Entropy at 298 K and volume per atom of crystals that contain germanium

Below are entropy at 298 K and volume per atom of 6 crystals that contain germanium. None of the values is measured. They were computed in VASP 6.6.1 with PBEsol.

| crystal | entropy at 298 K (J/(K·mol of atoms)) | volume per atom (Å³) |
|---|---|---|
| Mg4GeSn (P4/mmm) | 32.30 | 23.4 |
| Li2AgGe (F-43m) | 30.10 | 14.8 |
| SiGe2 (I4_1/amd) | 27.84 | 21.7 |
| CaMg7Ge4 (P-43m) | 30.71 | 22.5 |
| Mg2SiGeO6 (R3) | 12.58 | 9.3 |
| MgGeN2 (I-42d) | 14.70 | 11.8 |

The entropy at 298 K spans from 12.58 J/(K·mol of atoms) for Mg2SiGeO6 to 32.30 J/(K·mol of atoms) for Mg4GeSn. The trend is positive. A larger volume per atom usually comes with a higher entropy at 298 K. Compare SiGe2 with Li2AgGe. The volume per atom of SiGe2 is larger, at 21.7 Å³ against 14.8 Å³. The entropy at 298 K of SiGe2 is lower, at 27.84 J/(K·mol of atoms) against 30.10 J/(K·mol of atoms). This breaks the trend.